Using SIESTA 5.4.2 with PBEsol+D3(BJ), the band gap and effective electron mass were computed for 6 crystals of three elements. The table below summarises the results. The crystal structures had been relaxed with PBE+D3(BJ) before these calculations were made. No calculation was needed for the mean atomic mass, which was derived from the formula of each crystal.

| crystal | structure | band gap (eV) | mean atomic mass (u) | electron mass (mₑ) |
|---|---|---|---|---|
| MgCdCl4 | C2/m | 3.93 | 46 | 0.4 |
| GaInSe2 | P-3m1 | 0.37 | 86 | 0.1 |
| Sn3SeS5 | R3 | 0.93 | 66 | 0.3 |
| AlB3N4 | Imm2 | 2.27 | 14 | 0.6 |
| AlB2N3 | P6_3/mmc | 2.34 | 15 | 0.7 |
| SbSeI | Pnma | 1.26 | 109 | 0.2 |

Of the crystals in the table, MgCdCl4 had the largest band gap, at 3.93 eV, and GaInSe2 the smallest, at 0.37 eV. A larger effective electron mass was usually found in the crystals whose band gap was larger. One exception was MgCdCl4, whose band gap of 3.93 eV was larger than the 2.27 eV of AlB3N4, while its effective electron mass, 0.4 mₑ, was smaller than that of AlB3N4, 0.6 mₑ.